For 18 crystals of space group Cm, the table gives the mean nearest-neighbour distances as calculated with PBEsol in VASP. The calculations do not produce the mean atomic mass, which follows from the chemical formula.

```
crystal      mean atomic mass (u)  mean nearest-neighbour distance (Å)
TiMoCN                      42.46                                 2.02
TaNbW2S5O3                  70.82                                 2.15
Si5Ge2Sn3                   64.18                                 2.45
YSc2Ga3N6                   39.34                                 2.07
Al4In2As5P                  61.93                                 2.46
Si3Sn2C3                    44.71                                 1.90
Zr5HfC3N3                   59.39                                 2.29
ScZn2Al3O8                  27.48                                 1.91
ZnHgSe2                    105.98                                 2.50
Hg2TeS                     140.21                                 2.62
Ga3InAs4                    77.96                                 2.47
TiTa2VSi8                   57.12                                 2.48
Ba3SrSi4N8                  45.25                                 1.99
Al5InAs2N4                  37.97                                 2.03
Si14GeSn                    36.53                                 2.36
Cd3HgTe2S2                 107.14                                 2.61
AlGa3In2N6                  45.82                                 1.96
Al2In4AsPN4                 56.26                                 2.09
```

The largest mean nearest-neighbour distance belongs to Hg2TeS, with 2.62 Å. At the other end, the mean nearest-neighbour distance of Si3Sn2C3 is smallest, with 1.90 Å. Crystals with a higher mean atomic mass tend to have a larger mean nearest-neighbour distance as well, although the trend is not strict. Compared with Si14GeSn, AlGa3In2N6 has a higher mean atomic mass (45.82 u against 36.53 u) but a smaller mean nearest-neighbour distance (1.96 Å against 2.36 Å), contrary to the trend.